Using PET-OMat-S+D3(BJ) in UPET, we computed the minimum optical phonon frequency, lattice parameter a, maximum zone-centre phonon frequency without LO shift and formation energy of 17 crystals of space group P3m1 that contain iodine. The table summarizes what came out.

| crystal | min. optical phonon at Γ (cm⁻¹) | a (Å) | max. phonon at Γ, no LO shift (cm⁻¹) | formation energy (eV/atom) |
|---|---|---|---|---|
| Be2BiI | 36.9 | 4.1300 | 502 | 0.28 |
| Be2SbI | 46.6 | 4.0406 | 551 | 0.10 |
| Be2AsI | 50.0 | 3.8012 | 613 | -0.15 |
| LuCuBiI | 29.8 | 4.4608 | 165 | -0.18 |
| AgAuI2 | -43.4 | 4.3703 | 130 | -0.24 |
| Be2PI | 57.2 | 3.7003 | 688 | -0.25 |
| LuCuSbI | 25.9 | 4.4052 | 207 | -0.33 |
| LuCuAsI | 23.8 | 4.2535 | 258 | -0.55 |
| LuCuPI | 21.6 | 4.1643 | 383 | -0.65 |
| HgPbI4 | 14.3 | 4.3900 | 129 | -0.73 |
| ZnPbI4 | 15.6 | 4.2131 | 155 | -0.82 |
| CdPbI4 | 15.7 | 4.3621 | 137 | -0.90 |
| ZrPI | 92.0 | 3.8445 | 299 | -0.94 |
| LuCuIN | 57.8 | 3.7244 | 574 | -0.94 |
| Ca2BiI | 45.2 | 4.7220 | 209 | -1.21 |
| Ca2SbI | 49.5 | 4.6431 | 218 | -1.33 |
| Ca2PI | 58.9 | 4.2895 | 261 | -1.50 |

The largest lattice parameter a in the table belongs to Ca2BiI, and the smallest lattice parameter a belongs to Be2PI. The table shows an inverse tendency between maximum zone-centre phonon frequency without LO shift and lattice parameter a. A higher maximum zone-centre phonon frequency without LO shift mostly comes with a smaller lattice parameter a. Ca2BiI and AgAuI2 go against this tendency. The maximum zone-centre phonon frequency without LO shift of Ca2BiI (209 cm⁻¹) is higher than that of AgAuI2 (130 cm⁻¹), yet its lattice parameter a (4.7220 Å) is larger than the lattice parameter a of AgAuI2 (4.3703 Å). Ca2SbI and CdPbI4 are a further exception. The maximum zone-centre phonon frequency without LO shift is higher for Ca2SbI (218 cm⁻¹) than for CdPbI4 (137 cm⁻¹), but the lattice parameter a does not follow, since 4.6431 Å for Ca2SbI is larger than 4.3621 Å for CdPbI4. Negative entries in the frequency table are the usual shorthand for imaginary phonon frequencies. Any structure that shows one is not stable in this form. These results do not establish that each crystal can be made. Some of them exist only as calculated structures.